# Computed Young's modulus, elastic constant C12 and volume per atom of selected crystals of space group P-6m2 that contain carbon

The Young's modulus, elastic constant C12 and volume per atom shown for the following 12 crystals of space group P-6m2 that contain carbon were obtained by calculation, with MACE-MPA-0 as the method and MACE as the code. The mean atomic mass in the table follows from the chemical formula alone.

```
crystal    Young's modulus (GPa)  C12 (GPa)  volume per atom (Å³)  mean atomic mass (u)
VMnC2                     259.92     209.76                 8.666                    32
Ga2CO                     144.96     143.63                12.314                    42
Ti4ZnPbC2                 187.94     117.17                14.782                    61
Nb4WC2N3                  414.38     279.09                10.936                    62
ScTaCO                    330.21     184.46                11.296                    63
TaNb2CN2                  310.48     251.17                11.082                    68
TaMoC2                    306.88     235.56                10.954                    75
HfW4C5                    494.83     251.44                10.685                    97
Ta6AlSiC4                 363.33     164.16                12.933                    99
TiTa6SiC4                 271.64     189.95                13.186                   101
ZrTa6SiC4                 204.72     188.47                13.525                   104
HfTa6SiC4                 225.09     198.92                13.492                   112
```

- The elastic constant C12 is highest for Nb4WC2N3 and lowest for Ti4ZnPbC2, with values of 279.09 GPa and 117.17 GPa.
- In most cases, a crystal whose elastic constant C12 is higher has a smaller volume per atom.
- One exception is ZrTa6SiC4. Its elastic constant C12 of 188.47 GPa is higher than the 143.63 GPa of Ga2CO, but its volume per atom, 13.525 Å³, is larger than that of Ga2CO, 12.314 Å³.
- Consider TiTa6SiC4 189.95 GPa, ZrTa6SiC4 188.47 GPa, HfTa6SiC4 198.92 GPa. A single element moves down its group, yet the elastic constant C12 does not change in one direction only.